### Crystals that contain tellurium compared by band gaps

We calculated the band gaps of 12 crystals that contain tellurium with HSEsol. The calculations used VASP 6.6.1. The table gives the results. The crystal structures were relaxed with PBE+D3(BJ) beforehand. The mean atomic mass follows directly from the composition. It is not computed.

```json
[
  {"crystal": "InSb3Te3Se3", "structure": "Cm", "mean atomic mass (u)": 110.0, "band gap (eV)": 0.310},
  {"crystal": "Ga5In3Te3Se5", "structure": "P3m1", "mean atomic mass (u)": 91.9, "band gap (eV)": 0.517},
  {"crystal": "InTe", "structure": "P6_3/mmc", "mean atomic mass (u)": 121.2, "band gap (eV)": 0.759},
  {"crystal": "ZrTe2", "structure": "Pa-3", "mean atomic mass (u)": 115.5, "band gap (eV)": 0.000},
  {"crystal": "Bi2Te3", "structure": "R-3m", "mean atomic mass (u)": 160.2, "band gap (eV)": 0.490},
  {"crystal": "Bi2As2Te3Se3", "structure": "Pm", "mean atomic mass (u)": 118.8, "band gap (eV)": 0.254},
  {"crystal": "BiSbTeSe2", "structure": "R3m", "mean atomic mass (u)": 123.3, "band gap (eV)": 0.638},
  {"crystal": "TeSe5", "structure": "P2", "mean atomic mass (u)": 87.1, "band gap (eV)": 0.693},
  {"crystal": "Ga4TeSe3", "structure": "P2/m", "mean atomic mass (u)": 80.4, "band gap (eV)": 1.239},
  {"crystal": "Bi4Te3Se3", "structure": "P2/m", "mean atomic mass (u)": 145.6, "band gap (eV)": 0.482},
  {"crystal": "Sb2Te2Se", "structure": "R-3m", "mean atomic mass (u)": 115.5, "band gap (eV)": 0.367},
  {"crystal": "P2Te2O", "structure": "P4/nmm", "mean atomic mass (u)": 66.6, "band gap (eV)": 0.000}
]
```

The mean atomic mass does not follow the band gap in any clear way here.